This table collects the minimum direct gaps of 16 crystals that contain magnesium. The values come from PBE+D3(BJ) calculations carried out in GPAW. The crystal structures were relaxed beforehand with PBE. The mean atomic mass is not a computed result. It follows from the chemical formula.

```
crystal      structure  minimum direct gap (eV)  mean atomic mass (u)
MgGeO2              Pm                      1.5                 32.23
MgTe2             Pa-3                      1.1                 93.17
Mg3ZnO4           Cmmm                      3.2                 25.29
MgZnO2          P4/nmm                      2.8                 30.42
MgGa2O4            R3m                      2.3                 32.54
MgSiN2          Pna2_1                      4.4                 20.10
NaMgBO3           C2/c                      3.6                 17.68
Mg3ZnO4           Pmmm                      3.3                 25.29
MgSiN2            R-3m                      5.0                 20.10
MgCd7Te5Se3         Cm                      0.6                105.38
MgZn3O4             Cm                      1.3                 35.56
MgSiN2           I-42d                      3.7                 20.10
Mg2Zn3O5          Imm2                      1.6                 32.47
Mg2SeS            P3m1                      2.5                 39.91
MgZnSe2           P3m1                      1.5                 61.91
MgZn5O6             R3                      1.1                 37.27
```

At the two ends of the range in minimum direct gap stand MgSiN2 (R-3m), with 5.0 eV, and MgCd7Te5Se3, with 0.6 eV. A larger minimum direct gap generally goes with a lower mean atomic mass. Mg2SeS and MgGeO2 depart from this. Mg2SeS has the larger minimum direct gap (2.5 eV against 1.5 eV), yet its mean atomic mass is higher (39.91 u against 32.23 u). A further exception is MgSiN2 (Pna2_1), which has a larger minimum direct gap than NaMgBO3 (4.4 eV against 3.6 eV), yet its mean atomic mass is higher: 20.10 u against 17.68 u. Averaged over the 3 crystals that contain silicon, the minimum direct gap is 4.4 eV. The remaining crystals average 2.0 eV.